For 10 crystals of space group R-3m, the lattice parameter a, density and minimum optical phonon frequency were determined by calculation. The method was PBE+D4 and the code was CP2K 2026.2.

```
crystal   a (Å)  density (g/cm³)  min. optical phonon at Γ (cm⁻¹)
Li4SeS     4.12            2.336                           112.82
CdCl2      3.90            4.002                           125.82
KBiS2      4.11            4.818                            77.76
As         3.79            5.957                           165.09
InCuO2     3.34            6.199                           120.23
As2Te2Se   3.96            6.222                            58.03
Sb2TeSe2   4.14            6.251                            60.32
Sb2Te2Se   4.21            6.360                            51.40
KBiO2      3.61            6.583                            41.21
InAgO2     3.31            6.992                            74.27
```

As shows the highest minimum optical phonon frequency of the set (165.09 cm⁻¹). At the other end lies KBiO2, with 41.21 cm⁻¹. In broad terms, the minimum optical phonon frequency tends to be lower where the density is higher. As and Li4SeS run counter to this tendency. The density of As (5.957 g/cm³) exceeds that of Li4SeS (2.336 g/cm³), whereas the minimum optical phonon frequency of As (165.09 cm⁻¹) is higher than that of Li4SeS (112.82 cm⁻¹).